# Calculated band gap, longitudinal speed of sound and effective electron mass of crystals that contain oxygen

The following table gives the band gap, longitudinal speed of sound and effective electron mass of 7 crystals that contain oxygen, as calculated with optB88-vdW in SIESTA. The mean atomic mass given in the table was not a result of the calculations but followed directly from the chemical formula.

```
crystal           structure  band gap (eV)  longitudinal speed of sound (km/s)  electron mass (mₑ)  mean atomic mass (u)
LaGaO3     cubic perovskite            3.3                                 6.8                0.30                  51.3
Mg4SiSnO8             F-43m            2.9                                 7.9                0.32                  26.6
Pb2SeSO6                 Pm            2.8                                 3.7                0.52                  62.1
Ba2ZrPbO6             Fm-3m            1.7                                 5.8                0.35                  66.9
Mg4SiPbO8             F-43m            1.4                                 6.8                0.22                  32.9
GaBiO3     cubic perovskite            1.2                                 5.7                0.20                  65.3
Ba2TiPbO6             Fm-3m            1.0                                 5.8                0.35                  62.6
```

The highest longitudinal speed of sound in the table was found for Mg4SiSnO8 (7.9 km/s), the lowest for Pb2SeSO6 (3.7 km/s). Crystals with a higher longitudinal speed of sound generally had a lower mean atomic mass. An exception to this tendency was Ba2ZrPbO6: its longitudinal speed of sound was higher than that of Pb2SeSO6 (5.8 km/s against 3.7 km/s), yet its mean atomic mass was higher (66.9 u against 62.1 u). The 4 crystals that contain lead had a mean longitudinal speed of sound of 5.5 km/s, against 6.8 km/s for the others.